In the table below, 13 point defects in crystals that contain tin are listed together with their maximum atomic spin moment and gap between filled and empty levels, which were calculated with HSE06 using VASP. The geometries were taken from an earlier relaxation with PBEsol.

| crystal | crystal structure | defect | max. spin moment of an atom (μB) | gap between filled and empty levels (eV) |
|---|---|---|---|---|
| SnPbF4 | C222_1 | In-doped, cell of 24 atoms | 0.48 | 1.58 |
| BaSnO3 | cubic perovskite | 25% V | 1.02 | 1.35 |
| Cs2SnBr6 | Fm-3m | 4.17% Se | 0.53 | 1.33 |
| MgSnAs2 | I-42d | As vacancy, cell of 31 atoms | 0.10 | 0.30 |
| SiSnC2 | P3m1 | C vacancy (site 4 of 6), cell of 35 atoms | 0.00 | 0.24 |
| Ge2SnTe2Se | P3m1 | 12.5% B | 0.23 | 0.17 |
| Si2GeSn3N8 | Pm | Si vacancy (site 2 of 2), cell of 27 atoms | 0.65 | 0.15 |
| Sn3Se5S | – | Bi-doped, sheet, cell of 27 atoms | 0.23 | 0.05 |
| GeSnO4 | Cmmm | Ge vacancy, cell of 23 atoms | 0.58 | 0.00 |
| SiSn5 | P-3m1 | Cu interstitial, cell of 37 atoms | 0.07 | 0.00 |
| SiGeSn2C4 | P-4m2 | In-doped, cell of 32 atoms | 0.13 | 0.00 |
| SnTe | rock salt | Sn vacancy, cell of 31 atoms | 0.05 | 0.00 |
| Ge3SnO8 | Immm | Ge vacancy (site 2 of 2), cell of 35 atoms | 0.62 | 0.00 |

The maximum atomic spin moment ranges from 0.00 μB for the C vacancy in SiSnC2 to 1.02 μB for BaSnO3 with 25% V. Within this table, the gap between filled and empty levels gives no clear indication of the maximum atomic spin moment. BaSnO3 with 25% V and Cs2SnBr6 with 4.17% Se have nearly the same gap between filled and empty levels (1.35 eV and 1.33 eV), but clearly different values of the maximum atomic spin moment (1.02 μB and 0.53 μB). For the 3 crystals that contain oxygen, the mean maximum atomic spin moment is 0.74 μB. For the remaining crystals it is 0.25 μB.